The data set contains 6 oxygen-doped crystals. For each, the gap between filled and empty levels and maximum atomic spin moment were calculated with HSE06, using VASP. Structural relaxation was carried out separately, with r2SCAN, before the properties were computed.

```
crystal  crystal structure                     defect  gap between filled and empty levels (eV)  max. spin moment of an atom (μB)
FeF3                  R-3c  O-doped, cell of 32 atoms                                      2.19                               4.4
CaCrF4              I4/mcm  O-doped, cell of 24 atoms                                      2.82                               3.7
Zn3MoN4             Pmn2_1  O-doped, cell of 32 atoms                                      1.02                               0.7
GeN2                  Pa-3  O-doped, cell of 24 atoms                                      2.08                               0.6
Al5GaN6               P31m  O-doped, cell of 36 atoms                                      0.95                               0.3
ScAlN2                P3m1  O-doped, cell of 36 atoms                                      0.00                               0.1
```

Crystals with a larger gap between filled and empty levels tend to have a larger maximum atomic spin moment as well, although the relation is not strict. The tendency does not hold for O-doped CaCrF4 and O-doped FeF3. Although the gap between filled and empty levels of O-doped CaCrF4 is larger (2.82 eV compared with 2.19 eV), its maximum atomic spin moment, 3.7 μB, is smaller than that of O-doped FeF3, 4.4 μB. Of the crystals listed, O-doped CaCrF4 has the largest gap between filled and empty levels (2.82 eV) and O-doped ScAlN2 the smallest (0.00 eV).